In this example we computed the electron affinity, band gap and ionisation energy of 11 films that contain boron. Every calculation used HSE06@PBE and was run in GPAW. We did not relax the structures in this step. They had already been relaxed with PBE.

\begin{tabular}{lrrrrr}
\hline
crystal & crystal structure & film & electron affinity (eV) & band gap (eV) & ionisation energy (eV) \\
\hline
AlBPN(11-20) & P3m1 & 9.5 Å & 3.1 & 2.36 & 5.5 \\
LaBO3(010) & P2\_1/m & 10.3 Å & 1.3 & 6.35 & 7.6 \\
AlBAs2(11-20) & R3m & 16.7 Å & 4.1 & 0.93 & 5.0 \\
LiBO2(110) & I-42d & 6.0 Å & 0.9 & 6.96 & 7.8 \\
AlB2SbP2(11-20) & P3m1 & 7.2 Å & 4.2 & 0.97 & 5.2 \\
CsBSe3(001) & P2\_1/c & 12.2 Å & 2.6 & 2.54 & 5.1 \\
B2SbAs(11-20) & R3m & 7.2 Å & 4.2 & 1.07 & 5.3 \\
AlGaB2N4(11-20) & P3m1 & 4.3 Å & 3.1 & 2.76 & 5.9 \\
AlBN2(010) & Cm & 6.8 Å & 2.4 & 3.05 & 5.5 \\
B3AsP2(110) & – & 10 Å, As at the surface & 4.3 & 1.29 & 5.6 \\
AlB2N3(010) & Cm & 4.0 Å & 3.8 & 2.35 & 6.1 \\
\hline
\end{tabular}

Of all the crystals, LiBO2(110) had the largest band gap (6.96 eV), while AlBAs2(11-20) had the smallest (0.93 eV). As a rule, a larger band gap went along with a smaller electron affinity in this table. The rule was a tendency, and it had exceptions. Not all crystals followed this. Compared with AlBAs2(11-20), B3AsP2(110) had a larger band gap, 1.29 eV against 0.93 eV, and still a larger electron affinity, 4.3 eV against 4.1 eV. Averaged over the 3 crystals that contain arsenic, the band gap was 1.10 eV. Averaged over the others, it was 3.42 eV.